### Calculated density, formation energy and volume per atom across crystals of space group P-62m

Using SIESTA with LDA, we calculated the density, formation energy and volume per atom of 16 crystals of space group P-62m, and the results are collected in the table. Mean atomic mass is not a calculated result but follows from the chemical formula.

| crystal | density (g/cm³) | mean atomic mass (u) | formation energy (eV/atom) | volume per atom (Å³) |
|---|---|---|---|---|
| Mg4AsCl5 | 2.432 | 34.9 | −1.7168 | 23.860 |
| NaSrP | 3.283 | 47.2 | −0.9271 | 23.870 |
| Mg6Te3SeS2 | 4.248 | 56.0 | −1.1228 | 21.879 |
| Mg4AsBr5 | 3.463 | 57.2 | −1.5083 | 27.415 |
| YAlNi | 5.670 | 58.2 | −0.6327 | 17.043 |
| ScRuP | 6.826 | 59.0 | −1.3174 | 14.352 |
| TiCoGe | 7.628 | 59.8 | −0.6870 | 13.019 |
| BaNaP | 3.951 | 63.8 | −0.9144 | 26.800 |
| Na5LiTe6 | 4.200 | 74.0 | −0.7009 | 29.240 |
| Zr3Al3PdRh2 | 7.385 | 74.1 | −0.8688 | 16.660 |
| ZrRuP | 8.364 | 74.4 | −1.2279 | 14.774 |
| Nb3Au2TeS6 | 7.503 | 82.7 | −1.0103 | 18.307 |
| HfCoB | 12.315 | 82.7 | −0.7960 | 11.158 |
| MgAuP | 8.310 | 84.1 | −0.3435 | 16.801 |
| Zr3Al3PdIr2 | 9.313 | 93.9 | −0.9158 | 16.750 |
| PdPtSi | 13.124 | 109.9 | −0.7687 | 13.900 |

In general, a higher mean atomic mass goes with a higher density in this table. For BaNaP (mean atomic mass 63.8 u, density 3.951 g/cm³) and YAlNi (mean atomic mass 58.2 u, density 5.670 g/cm³), the tendency fails: the higher mean atomic mass belongs to BaNaP, yet its density is lower. The lower density of BaNaP comes from the room its atoms take up, 26.800 Å³ per atom against 17.043 Å³ for YAlNi. Density is mean atomic mass over volume per atom, and the larger volume outweighs the heavier atoms of BaNaP. The 3 crystals that contain palladium have a mean density of 9.941 g/cm³, the others one of 6.015 g/cm³.